In the table below, 11 crystals of space group P3 are listed together with their band gaps, which were calculated with PBE using GPAW. Relaxation of the crystal structures had been carried out with PBEsol in advance. The values of the mean atomic mass follow directly from the chemical formula and are not calculated results.

| crystal | band gap (eV) | mean atomic mass (u) |
|---|---|---|
| Pd6Si2Ge | 0.000 | 85.26 |
| TaNbVN3 | 0.000 | 61.14 |
| Si6GeSn3C2 | 0.604 | 51.77 |
| Mg6TeSeS4 | 2.756 | 40.05 |
| SiGe2SnO8 | 2.930 | 35.00 |
| Si2GeSnO8 | 2.955 | 31.29 |
| WSiGe2O8 | 3.062 | 40.43 |
| Si3SnO8 | 3.469 | 27.58 |
| KNaTeO3 | 3.509 | 39.61 |
| Na4TeSeO6 | 3.535 | 32.88 |
| Si3GeO8 | 4.743 | 23.74 |

Crystals with a higher mean atomic mass mostly have a smaller band gap. An exception is found in KNaTeO3 and Si2GeSnO8: KNaTeO3 has the higher mean atomic mass of the two (39.61 u against 31.29 u), yet its band gap is larger than that of Si2GeSnO8 (3.509 eV against 2.955 eV). The mean band gap is 3.458 eV among the 7 crystals that contain oxygen and 0.840 eV among those that do not.

Whether each of these crystals can actually be made is not established by such calculations. Some are known only on paper.